Calculated minimum direct gaps for crystals that contain indium

Here are 7 crystals that contain indium with their minimum direct gaps. The values were calculated with PBEsol, using GPAW with local orbitals. Before these calculations, the structures were relaxed with HSE06, which is a different method from the one used for the values here. I should add that the mean atomic mass was not calculated in the runs. You get it from the formula alone.

| crystal | structure | minimum direct gap (eV) | mean atomic mass (u) |
|---|---|---|---|
| ScInCu2S4 | P222_1 | 0.92 | 51.9 |
| ScInAu2S4 | P222_1 | 1.28 | 85.2 |
| ScInAg2S4 | P222_1 | 1.34 | 63.0 |
| Li2ScInS4 | P222_1 | 2.62 | 37.7 |
| InSbF6 | R-3 | 3.59 | 43.8 |
| InAsF6 | R-3 | 4.05 | 38.0 |
| InPF6 | R-3 | 4.99 | 32.5 |

The minimum direct gap ranges from 0.92 eV for ScInCu2S4 up to 4.99 eV for InPF6. There is a tendency for a higher mean atomic mass to go with a smaller minimum direct gap. It is a tendency, not a strict rule. Compare ScInAu2S4 with ScInCu2S4: the mean atomic mass is 85.2 u for ScInAu2S4 and 51.9 u for ScInCu2S4, so ScInAu2S4 has the higher mean atomic mass. Even so, its minimum direct gap of 1.28 eV is larger than the 0.92 eV of ScInCu2S4. Among the 4 crystals that contain sulfur, the minimum direct gap averages 1.54 eV, while the other crystals average 4.21 eV.